**Crystals that contain cobalt: calculated volume per atom, product of resistivity and mean free path and basal-plane Drude plasma energy**

I ran PBEsol calculations in GPAW for 16 crystals that contain cobalt and collected their volume per atom, product of resistivity and mean free path and basal-plane Drude plasma energy in the table below. I derived the mean atomic mass from each formula. It is not an output of the calculations.

```
crystal,volume per atom (Å³),resistivity × mean free path (×10⁻¹⁶ Ω m²),basal-plane Drude plasma energy (eV),mean atomic mass (u)
AlCoAg (I4mm),13.5,11.798,4.501,64.6
CoRh (P4/mmm),12.1,3.739,7.755,80.9
CoPdO2 (R-3m),10.2,22.652,4.270,49.3
CoPt (P4/mmm),13.0,5.951,7.225,127.0
TiAlCoRh (P4mm),13.0,14.615,3.726,59.2
Al2Co (P-3m1),13.4,8.717,5.358,37.6
NbCo2Rh (P4/mmm),12.5,9.233,4.718,78.4
Al4Co (I4/m),13.9,12.220,4.340,33.4
AlGaCo2 (P4/mmm),11.5,15.727,4.175,53.6
AlCoCu (I4mm),11.6,11.956,4.238,49.8
TaAlCoRu (P4mm),13.7,13.522,4.299,92.0
AlCo (CsCl type),11.3,17.006,3.995,43.0
TaCo2Cu (P4/mmm),12.0,35.590,2.865,90.6
Al3CoCu (P3m1),13.9,15.631,5.061,40.7
CoCu (P4/mmm),11.0,6.601,6.476,61.2
AlCoCu (P3m1),12.0,9.321,4.664,49.8
```

I find the largest product of resistivity and mean free path for TaCo2Cu, 35.590 ×10⁻¹⁶ Ω m², and the smallest product of resistivity and mean free path for CoRh, 3.739 ×10⁻¹⁶ Ω m². The data show an inverse link between product of resistivity and mean free path and basal-plane Drude plasma energy, although some crystals may not follow it. Not every crystal fits. Compared with TiAlCoRh, CoPdO2 has a larger product of resistivity and mean free path (22.652 ×10⁻¹⁶ Ω m² versus 14.615 ×10⁻¹⁶ Ω m²) but a higher basal-plane Drude plasma energy (4.270 eV versus 3.726 eV).